Calculations with PBE, run in Quantum ESPRESSO, provide the density of states near the Fermi level and Young's modulus of the 8 crystals of three elements listed below.

| crystal | DOS within 0.2 eV of the Fermi level (states/eV per atom) | Young's modulus (GPa) |
|---|---|---|
| LiAgO (P4/mmm) | 0.111 | 86 |
| La3PbC (Pm-3m) | 0.522 | 98 |
| LiIn2Ir (Heusler) | 0.378 | 105 |
| ZnNi3C (Pm-3m) | 0.826 | 166 |
| InBiN2 (P4/mmm) | 0.201 | 181 |
| TiMnCo2 (Heusler) | 0.471 | 205 |
| BaMoO3 (cubic perovskite) | 0.397 | 228 |
| ZrHfN2 (P4/mmm) | 0.312 | 383 |

The extremes of the Young's modulus in this set are ZrHfN2, at 383 GPa, and LiAgO, at 86 GPa, the former being the highest and the latter the lowest. Within this set, the density of states near the Fermi level does not follow the Young's modulus in any recognizable way.